**Table of elastic constant C12 and Young's modulus: crystals that contain chromium**

The table collects calculated elastic constant C12 and Young's modulus for 10 crystals that contain chromium. The method was PET-OMat-S, and the program UPET 0.3.1. Unlike the other columns, the mean atomic mass was not calculated but taken from the formula.

| crystal | structure | mean atomic mass (u) | C12 (GPa) | Young's modulus (GPa) |
|---|---|---|---|---|
| Ta3VCrC5 | R3m | 71 | 170.4 | 421.8 |
| Cr2CoRh | Heusler | 66 | 192.3 | 232.2 |
| ZnCr4Ga | P4/nmm | 57 | 26.0 | 163.6 |
| BaCrO3 | cubic perovskite | 47 | 121.5 | 166.1 |
| MnCr3GaSn | P4mm | 67 | 124.6 | 147.2 |
| Ta3Cr3N4 | P4mm | 75 | 249.3 | 357.6 |
| Cr3In2Fe3 | P-6m2 | 69 | 83.9 | 151.3 |
| MnCrBiP | P3m1 | 87 | 50.9 | 86.5 |
| NbCrC2 | P4/mmm | 42 | 178.4 | 321.5 |
| VCrTe3 | R-3 | 97 | 41.8 | 60.2 |

As a rule, though not always, the crystals whose elastic constant C12 is higher are also those whose Young's modulus is higher. Not every pair fits, however. For Cr2CoRh and Ta3VCrC5 the elastic constant C12 is 192.3 GPa and 170.4 GPa, and the Young's modulus is 232.2 GPa and 421.8 GPa, so the higher elastic constant C12 here goes with the lower Young's modulus. MnCr3GaSn and ZnCr4Ga also run against the tendency. Although the elastic constant C12 of MnCr3GaSn is higher (124.6 GPa, compared with 26.0 GPa for ZnCr4Ga), its Young's modulus is lower, at 147.2 GPa as opposed to 163.6 GPa. No crystal in the table exceeds Ta3VCrC5 in Young's modulus, which reaches 421.8 GPa there, and none falls below VCrTe3, at 60.2 GPa.